### Calculated band gap, electron affinity and ionisation energy of films with (11-20) faces

This table shows the band gap, electron affinity and ionisation energy of 8 films with (11-20) faces. None of the values is measured: all were calculated in SIESTA with LDA. These calculations start from structures that had been relaxed with HSE06, not with the method used for the values themselves.

| crystal | crystal structure | film | band gap (eV) | electron affinity (eV) | ionisation energy (eV) |
|---|---|---|---|---|---|
| ZnHgS2(11-20) | R3m | 7.9 Å | 1.579 | 4.49 | 6.1 |
| Mg3N2(11-20) | R-3c | 10.8 Å | 0.664 | 2.09 | 2.8 |
| RbGaSbH(11-20) | P3m1 | 10.9 Å | 1.410 | 2.50 | 3.9 |
| CuScO2(11-20) | R-3m | 8.0 Å | 2.274 | 2.31 | 4.6 |
| BaMg2As2(11-20) | P-3m1 | 8.9 Å | 1.302 | 2.65 | 4.0 |
| ZnInAsTe(11-20) | R3m | 10.7 Å | 0.791 | 4.37 | 5.2 |
| MgSnPbSe3(11-20) | P3m1 | 6.2 Å | 0.463 | 4.22 | 4.7 |
| Zn2Cd2SeS3(11-20) | R3m | 6.0 Å | 1.995 | 3.94 | 5.9 |

There is a tendency in the table for the electron affinity to be larger where the ionisation energy is higher. An exception is CuScO2(11-20). Its ionisation energy (4.6 eV) is higher than that of RbGaSbH(11-20) (3.9 eV), while its electron affinity (2.31 eV) is smaller than that of RbGaSbH(11-20) (2.50 eV).